For 11 crystals that contain germanium, the mean nearest-neighbour distance and density were calculated with MACE-MPA-0 using MACE, and the results are collected in the table below. The mean atomic mass column is taken from the formula rather than from the calculations. Some of the crystals considered here exist only on paper, and the calculations do not show which of them can be made.

| crystal | mean nearest-neighbour distance (Å) | density (g/cm³) | mean atomic mass (u) |
|---|---|---|---|
| GeSn3Se4 (I4/mmm) | 2.9422 | 5.852 | 93.08 |
| MnPdGe (P-62m) | 2.5787 | 8.663 | 78.00 |
| CoWGe (P3_112) | 2.5447 | 13.047 | 105.13 |
| Ge5Sn (I-4m2) | 2.5167 | 5.301 | 80.31 |
| Pd2SiGe (Cm) | 2.4867 | 8.373 | 78.39 |
| Si3Ge3Sn2 (P3m1) | 2.4841 | 4.487 | 67.45 |
| NiPd2IrGe2 (P4/nmm) | 2.4404 | 11.139 | 101.50 |
| Si3Ge5 (Pmm2) | 2.4188 | 4.209 | 55.93 |
| HfNbGeO6 (Imm2) | 2.1321 | 7.682 | 48.89 |
| TiGe3O8 (P-43m) | 1.9601 | 5.843 | 32.81 |
| Mg2GeH2O5 (Imm2) | 1.5299 | 2.635 | 20.33 |

On the whole, the density tends to rise with the mean atomic mass. For GeSn3Se4 and MnPdGe the pattern is reversed: GeSn3Se4 has the higher mean atomic mass (93.08 u vs 78.00 u) but the lower density (5.852 g/cm³ vs 8.663 g/cm³).

GeSn3Se4 is the less dense of the two even though its atoms are heavier. The reason is that they take up more room, with a volume per atom of 26.41 Å³ against 14.95 Å³ for MnPdGe. Averaged over the 3 crystals that contain palladium, the density is 9.392 g/cm³. The remaining crystals average 6.132 g/cm³.